The table lists the density, shear modulus and minimum optical phonon frequency of 10 crystals of space group Cm that contain nitrogen, calculated with GFN1-xTB in tblite. The calculations do not provide the mean atomic mass. It is obtained from the formula of each crystal.

```
crystal,density (g/cm³),mean atomic mass (u),shear modulus (GPa),min. optical phonon at Γ (cm⁻¹)
B4PN3,3.2,14.5,234.12,283.53
AlB3P2N2,3.0,18.7,94.19,193.32
Ti3VC2N2,5.7,30.8,122.10,188.22
Al5GaP5N,2.6,31.1,37.40,81.60
InB5As3N3,5.1,36.3,55.55,87.01
Al4In4P7N,3.7,49.9,29.04,38.90
ScIn5N6,6.7,58.6,30.41,60.05
AlGa6As5N2,5.0,60.6,32.98,49.59
In5AsP3N,5.1,75.6,22.85,28.62
In7As2P3N2,5.4,76.8,17.41,17.61
```

The minimum optical phonon frequency mostly increases with the shear modulus, so a higher shear modulus usually means a higher minimum optical phonon frequency. The tendency does not hold for Ti3VC2N2 and AlB3P2N2. Although Ti3VC2N2 has a higher shear modulus, 122.10 GPa compared with 94.19 GPa, its minimum optical phonon frequency of 188.22 cm⁻¹ is lower than the 193.32 cm⁻¹ of AlB3P2N2. Separating the 3 crystals that contain boron from the rest gives mean shear modulus values of 127.95 GPa and 41.74 GPa, respectively. B4PN3 shows the highest shear modulus, 234.12 GPa. At the other end, In7As2P3N2 has the lowest shear modulus, 17.41 GPa.